We calculated the minimum direct gaps of 11 crystals that contain germanium with evGW@r2SCAN in VASP and list the results below. All structures were first relaxed with r2SCAN and then used for these calculations. The column of mean atomic mass is fixed by the composition and does not depend on the calculations.

| crystal | mean atomic mass (u) | minimum direct gap (eV) |
|---|---|---|
| Li8GeSnO8 (Amm2) | 21 | 6.798 |
| Si3GeO8 (Pmmm) | 24 | 7.831 |
| Si4GeC5 (P3m1) | 25 | 4.261 |
| Ti3GeO8 (Pmmm) | 29 | 3.759 |
| Mg2GeSnO6 (R3) | 34 | 6.537 |
| ZnGeO3 (R-3) | 37 | 5.698 |
| GeC (P6_3mc) | 42 | 4.516 |
| Mg2GeSnS6 (R3) | 43 | 2.731 |
| GeSn3O8 (Pmmm) | 46 | 3.406 |
| Hf3GeO8 (Pmmm) | 61 | 4.079 |
| In2CdGeP4 (I-42m) | 67 | 1.660 |

Crystals with a larger minimum direct gap tend to have a lower mean atomic mass. Compared with Ti3GeO8, GeC has a larger minimum direct gap (4.516 eV against 3.759 eV) but a higher mean atomic mass (42 u against 29 u), contrary to the trend. A further exception is Mg2GeSnO6, which has a larger minimum direct gap than Si4GeC5 (6.537 eV against 4.261 eV) but a higher mean atomic mass (34 u against 25 u). Among these crystals, the minimum direct gap is largest for Si3GeO8 (7.831 eV) and smallest for In2CdGeP4 (1.660 eV). Averaged over the 7 crystals that contain oxygen, the minimum direct gap is 5.444 eV, against 3.292 eV for the rest.